Here are 11 crystals that contain boron together with their transverse speed of sound and volume per atom. These values are calculated, not measured: the method is PET-OMat-S, and the program is UPET.

| crystal | transverse speed of sound (km/s) | volume per atom (Å³) |
|---|---|---|
| In2B2SbP3 (Fmm2) | 2.054 | 19.904 |
| InBAsP (Pmm2) | 2.253 | 19.309 |
| Sc2AlBP4 (Cm) | 3.270 | 19.289 |
| FeNiB (Ima2) | 3.495 | 8.918 |
| GaBAsP (Pmm2) | 3.782 | 17.153 |
| MnCrFe8Si2B4 (I4/m) | 4.095 | 9.766 |
| NbB2 (P6/mmm) | 5.471 | 9.349 |
| Ti2CrB2 (P4/mbm) | 5.607 | 10.716 |
| AlB4P4N (R3m) | 6.775 | 11.711 |
| B4PN3 (Cm) | 8.444 | 7.299 |
| BN (wurtzite) | 10.435 | 5.964 |

If we sort by transverse speed of sound, BN comes out on top with 10.435 km/s and In2B2SbP3 ends up last with 2.054 km/s. In most rows, the volume per atom is smaller when the transverse speed of sound is higher. This is a tendency rather than a strict rule. Compare AlB4P4N and FeNiB. AlB4P4N has the higher transverse speed of sound, 6.775 km/s against 3.495 km/s. But its volume per atom, 11.711 Å³, is larger than the 8.918 Å³ of FeNiB. Among the crystals, 3 contain nitrogen. Their transverse speed of sound averages 8.551 km/s, and that of the other crystals averages 3.753 km/s.